Using vdW-DF-cx in VASP, we computed the band gap and electron affinity of 8 single layers. The table summarizes what came out. The structures used here were first relaxed with PBE+D3(BJ). The tabulated values were then calculated on those fixed structures.

| crystal | band gap (eV) | electron affinity (eV) |
|---|---|---|
| SnSe2 | 0.72 | 5.33 |
| In2Cd2O5 | 0.90 | 6.96 |
| Bi2Te3 | 1.04 | 4.43 |
| WMoSe4 | 1.52 | 3.80 |
| Cu2WS4 | 1.61 | 4.15 |
| WSe2 | 1.64 | 3.58 |
| GaS | 2.55 | 3.84 |
| SnO | 2.97 | 2.52 |

In most rows, a larger electron affinity is paired with a smaller band gap. Treat this as a tendency, not a rule. A counterexample: In2Cd2O5 (electron affinity 6.96 eV, band gap 0.90 eV) and SnSe2 (electron affinity 5.33 eV, band gap 0.72 eV). The electron affinity of In2Cd2O5 is larger, yet its band gap is larger. WMoSe4 and GaS are close in electron affinity, at 3.80 eV and 3.84 eV, while their band gap differs noticeably: 1.52 eV for WMoSe4, 2.55 eV for GaS. Of the crystals listed, SnO has the largest band gap (2.97 eV) and SnSe2 has the smallest band gap (0.72 eV).